For 18 crystals of space group Fm-3m that contain oxygen I calculated the lattice parameter a and maximum atomic spin moment with PBEsol in VASP. The results are in the table that follows.

| crystal | a (Å) | max. spin moment of an atom (μB) |
|---|---|---|
| SrEu2IrO6 | 8.358 | 6.478 |
| Ba2TaFeO6 | 8.102 | 3.984 |
| Ba2NbFeO6 | 8.063 | 3.901 |
| FePb2TeO6 | 8.035 | 3.661 |
| Sr2FeTeO6 | 7.997 | 3.636 |
| CoWPb2O6 | 7.911 | 2.607 |
| Sr2CoWO6 | 7.862 | 2.591 |
| Sr2RuBiO6 | 8.350 | 1.984 |
| Pr2TiCdO6 | 8.040 | 1.953 |
| Ba2YRuO6 | 8.314 | 1.871 |
| Sr2VSbO6 | 7.912 | 1.778 |
| La2TiNiO6 | 7.744 | 1.504 |
| La2TiMnO6 | 7.678 | 1.310 |
| SrCaRu2O6 | 7.784 | 1.117 |
| La2AlFeO6 | 7.539 | 0.875 |
| Lu2TiAlO6 | 7.490 | 0.411 |
| Sr2CuSbO6 | 7.879 | 0.103 |
| Sr2VReO6 | 7.771 | 0.001 |

SrEu2IrO6 has the largest lattice parameter a in the table, at 8.358 Å, and Lu2TiAlO6 the smallest lattice parameter a, at 7.490 Å. Lattice parameter a and maximum atomic spin moment broadly move together. Most crystals with a larger lattice parameter a also have a larger maximum atomic spin moment. Not every crystal fits. Compared with Sr2FeTeO6, Ba2YRuO6 has a larger lattice parameter a (8.314 Å versus 7.997 Å) but a smaller maximum atomic spin moment (1.871 μB versus 3.636 μB).